Listed here are the density and volume per atom of 10 crystals of the Cu3Au type. All values were obtained from PBE calculations run in VASP.

| crystal | density (g/cm³) | volume per atom (Å³) |
|---|---|---|
| AgAu3 | 16.24 | 17.9 |
| Ta3Se | 14.57 | 17.7 |
| TlRu3 | 13.29 | 15.9 |
| Ag3B | 9.01 | 15.4 |
| NbCd3 | 8.91 | 20.1 |
| SnTe3 | 7.15 | 29.1 |
| SnAs3 | 6.63 | 21.5 |
| Ca3W | 4.45 | 28.4 |
| Ca3Lu | 3.18 | 38.5 |
| Ca3Ti | 2.09 | 33.3 |

In terms of volume per atom, Ca3Lu comes out on top with 38.5 Å³, and Ag3B at the bottom with 15.4 Å³. A larger volume per atom mostly goes together with a lower density in this table. A counterexample is given by AgAu3 and Ag3B. Although AgAu3 has the larger volume per atom (17.9 Å³ against 15.4 Å³), a higher density is obtained for it (16.24 g/cm³ against 9.01 g/cm³). For AgAu3, the volume per atom is larger than for Ag3B, yet the density is higher. This follows from the mean atomic masses, 174.7 u for AgAu3 against 83.6 u for Ag3B: density is mean atomic mass divided by volume per atom, and the mass ratio exceeds the volume ratio. Averaged over the 3 crystals that contain calcium, the volume per atom comes to 33.4 Å³, while the other crystals give a mean of 19.7 Å³.